**Band gaps in crystals of space group P6_3/mmc, calculated values**

For 9 crystals of space group P6_3/mmc, the table gives the band gaps as calculated with LDA using Elk. The crystal structures were relaxed with PBEsol beforehand. Unlike the other columns, the mean atomic mass follows directly from the formula.

| crystal | mean atomic mass (u) | band gap (eV) |
|---|---|---|
| LiCuSn | 63.1 | 0.000 |
| TaC | 96.5 | 0.000 |
| KS | 35.6 | 1.416 |
| InAgO2 | 63.7 | 0.275 |
| GaAgO2 | 52.4 | 0.695 |
| Li3As | 23.9 | 0.595 |
| NbP | 61.9 | 0.000 |
| HgSe | 139.8 | 0.000 |
| AlAgO2 | 41.7 | 1.574 |

A higher mean atomic mass mostly goes with a smaller band gap. InAgO2 runs against this: its mean atomic mass is higher than that of NbP (63.7 u against 61.9 u), yet its band gap is larger (0.275 eV against 0.000 eV). The band gap decreases steadily along AlAgO2 1.574 eV, GaAgO2 0.695 eV, InAgO2 0.275 eV, where only one element changes down its group.